# The maximum zone-centre phonon frequency without LO shift, effective electron mass, minimum optical phonon frequency and mean nearest-neighbour distance of crystals that contain gallium

The maximum zone-centre phonon frequency without LO shift, effective electron mass, minimum optical phonon frequency and mean nearest-neighbour distance of 9 crystals that contain gallium are listed below. They were computed with CP2K 2026.2, using LDA.

| crystal | structure | max. phonon at Γ, no LO shift (cm⁻¹) | electron mass (mₑ) | min. optical phonon at Γ (cm⁻¹) | mean nearest-neighbour distance (Å) |
|---|---|---|---|---|---|
| Ga2Ge2O5 | P-3m1 | 525 | 0.97 | -164.20 | 2.10 |
| GaP | wurtzite | 377 | 0.17 | 74.18 | 2.34 |
| AlGa2SbP2 | Imm2 | 414 | 0.17 | 68.56 | 2.41 |
| Ga2SeS | P-6m2 | 351 | 0.15 | 16.36 | 2.38 |
| GaAlSb2 | Pmn2_1 | 321 | 0.14 | 40.66 | 2.63 |
| AlGaAg2Se4 | I-4 | 348 | 0.08 | 28.13 | 2.44 |
| AlGa4As5 | I-4 | 353 | 0.04 | 90.25 | 2.43 |
| GaInAsP | P-4m2 | 349 | 0.03 | 48.39 | 2.45 |
| AlGa2InSb4 | Pm | 316 | 0.02 | 42.05 | 2.64 |

The maximum zone-centre phonon frequency without LO shift of Ga2Ge2O5 is 525 cm⁻¹, the highest in the table. The maximum zone-centre phonon frequency without LO shift of AlGa2InSb4 is 316 cm⁻¹, the lowest. In most cases, a larger mean nearest-neighbour distance goes with a lower maximum zone-centre phonon frequency without LO shift. AlGa2SbP2 and GaP go against this tendency. The mean nearest-neighbour distance of AlGa2SbP2 is larger, 2.41 Å against 2.34 Å. Yet its maximum zone-centre phonon frequency without LO shift is higher, 414 cm⁻¹ against 377 cm⁻¹. A negative entry in the table marks an imaginary phonon frequency. It indicates that the structure is unstable in this form.